### Volume per atom, minimum direct gap and density across crystals of space group R3m

Listed here are 8 crystals of space group R3m together with their volume per atom, minimum direct gap and density, each obtained from an rSCAN calculation in VASP.

```
crystal      volume per atom (Å³)  minimum direct gap (eV)  density (g/cm³)
B2AsP                       12.63                      2.9              4.2
ZrSiC2                      13.30                      1.3              4.5
B2SbAs                      15.92                      1.3              5.7
Al2AsP                      21.60                      2.6              3.1
Al3In2As3P2                 23.95                      1.3              4.1
Al3InAs4                    24.17                      1.5              4.3
In2AsP                      27.05                      0.4              5.2
InAlSb2                     32.29                      0.8              5.0
```

The density and the minimum direct gap largely move against each other, and a smaller minimum direct gap is found mostly among the crystals whose density is higher. Not every pair follows it, however. For B2SbAs the density is 5.7 g/cm³ and for InAlSb2 it is 5.0 g/cm³, so B2SbAs has the higher density, but its minimum direct gap of 1.3 eV is larger than the 0.8 eV found for InAlSb2. Of the crystals in the table, B2SbAs has the highest density, at 5.7 g/cm³, and Al2AsP has the lowest, at 3.1 g/cm³. Averaged over the 4 crystals that contain aluminium, the density is 4.1 g/cm³, against 4.9 g/cm³ for the rest.